Listed are 11 crystals that contain tellurium together with their volume per atom and density of states near the Fermi level. The values were calculated in the unnamed plane-wave code with r2SCAN+rVV10. While the other quantities are calculated, the mean atomic mass is fixed by the chemical formula.

```json
[
  {"crystal": "TiPbTeO2 (I4mm)", "volume per atom (Å³)": 17.524, "DOS within 0.2 eV of the Fermi level (states/eV per atom)": 0.27, "mean atomic mass (u)": 82.9},
  {"crystal": "Ga2TeSe2 (R3m)", "volume per atom (Å³)": 23.565, "DOS within 0.2 eV of the Fermi level (states/eV per atom)": 0.25, "mean atomic mass (u)": 85.0},
  {"crystal": "ZrSnTe2S2 (P-6m2)", "volume per atom (Å³)": 26.520, "DOS within 0.2 eV of the Fermi level (states/eV per atom)": 0.22, "mean atomic mass (u)": 88.2},
  {"crystal": "SiSnTe (P4/nmm)", "volume per atom (Å³)": 25.014, "DOS within 0.2 eV of the Fermi level (states/eV per atom)": 0.38, "mean atomic mass (u)": 91.5},
  {"crystal": "Ti3Te5Se (R3)", "volume per atom (Å³)": 26.597, "DOS within 0.2 eV of the Fermi level (states/eV per atom)": 0.42, "mean atomic mass (u)": 95.6},
  {"crystal": "MnGeTe3 (R-3)", "volume per atom (Å³)": 28.422, "DOS within 0.2 eV of the Fermi level (states/eV per atom)": 0.37, "mean atomic mass (u)": 102.1},
  {"crystal": "Ge2Te3 (P-31m)", "volume per atom (Å³)": 29.530, "DOS within 0.2 eV of the Fermi level (states/eV per atom)": 0.35, "mean atomic mass (u)": 105.6},
  {"crystal": "In4Te3 (R-3m)", "volume per atom (Å³)": 29.977, "DOS within 0.2 eV of the Fermi level (states/eV per atom)": 0.45, "mean atomic mass (u)": 120.3},
  {"crystal": "MoSnTe4 (P3m1)", "volume per atom (Å³)": 29.195, "DOS within 0.2 eV of the Fermi level (states/eV per atom)": 0.54, "mean atomic mass (u)": 120.8},
  {"crystal": "CdSnTe2 (P4mm)", "volume per atom (Å³)": 32.769, "DOS within 0.2 eV of the Fermi level (states/eV per atom)": 0.27, "mean atomic mass (u)": 121.6},
  {"crystal": "HgTe (rock salt)", "volume per atom (Å³)": 27.647, "DOS within 0.2 eV of the Fermi level (states/eV per atom)": 0.56, "mean atomic mass (u)": 164.1}
]
```

Crystals with a higher mean atomic mass tend, on the whole, to have a higher density of states near the Fermi level as well. One departure from this pattern concerns CdSnTe2 and Ti3Te5Se. The mean atomic mass of CdSnTe2 is higher (121.6 u against 95.6 u), while its density of states near the Fermi level is lower (0.27 states/eV per atom against 0.42 states/eV per atom). At the upper end of the density of states near the Fermi level values stands HgTe, with 0.56 states/eV per atom. At the lower end stands ZrSnTe2S2, with 0.22 states/eV per atom. Although the mean atomic mass of MoSnTe4 (120.8 u) is close to that of CdSnTe2 (121.6 u), their density of states near the Fermi level values, 0.54 states/eV per atom and 0.27 states/eV per atom, are distinctly different.